# Crystals that contain oxygen: minimum direct gap and effective hole mass

This table records the minimum direct gap and effective hole mass calculated for 8 crystals that contain oxygen. Quantum ESPRESSO was used with AM05 throughout. The crystal structures had been relaxed with PBEsol before these calculations. The column of mean atomic mass was derived from the formulas alone.

| crystal | minimum direct gap (eV) | hole mass (mₑ) | mean atomic mass (u) |
|---|---|---|---|
| KBe2BO3F2 (R32) | 6.4 | 2.69 | 17.10 |
| CaCO3 (R-3c) | 5.1 | 2.46 | 20.02 |
| NaLaO2 (R-3m) | 4.4 | 1.25 | 48.47 |
| YAlO3 (Imma) | 4.4 | 0.99 | 32.78 |
| Hf2GeO6 (C2) | 4.4 | 4.23 | 58.40 |
| Mg2GeO4 (spinel) | 3.3 | 0.91 | 26.46 |
| ZrTiPb2O6 (P4mm) | 2.1 | 0.52 | 64.95 |
| ZrHfSe2O2 (Pmm2) | 0.7 | 0.45 | 76.61 |

Of the crystals in the table, Hf2GeO6 had the largest effective hole mass, at 4.23 mₑ, and ZrHfSe2O2 the smallest, at 0.45 mₑ. Crystals with a larger effective hole mass mostly had a larger minimum direct gap as well. Hf2GeO6 and CaCO3 went against this. With an effective hole mass of 4.23 mₑ, Hf2GeO6 exceeded CaCO3, at 2.46 mₑ, yet the minimum direct gap of Hf2GeO6 was 4.4 eV and thus smaller than the 5.1 eV of CaCO3.